**Mean nearest-neighbour distance and energy above the bulk for sheets that contain niobium**

This table holds calculated mean nearest-neighbour distance and energy above the bulk of 10 sheets that contain niobium. Method: PBE+D3(BJ), program: unnamed code.

```
crystal              form  mean nearest-neighbour distance (Å)  energy above the bulk (J/m²)
NbWTe4           4 layers                               2.7323                         0.677
NaLiNb2Br12  single layer                               2.5518                         0.270
Nb2W3Se5S5       2 layers                               2.4650                         0.575
NbO2             3 layers                               2.0761                         0.476
NbReMoS6     single layer                               2.4015                         0.529
ZrHf2Nb2S10  single layer                               2.5058                         0.480
NaNbCl6          2 layers                               2.4157                         0.223
Nb2O5            2 layers                               1.8405                         0.552
NbIr2BiS8        2 layers                               2.4194                         0.465
TaNbWS6          2 layers                               2.4371                         0.595
```

No clear trend links the energy above the bulk to the mean nearest-neighbour distance in these crystals.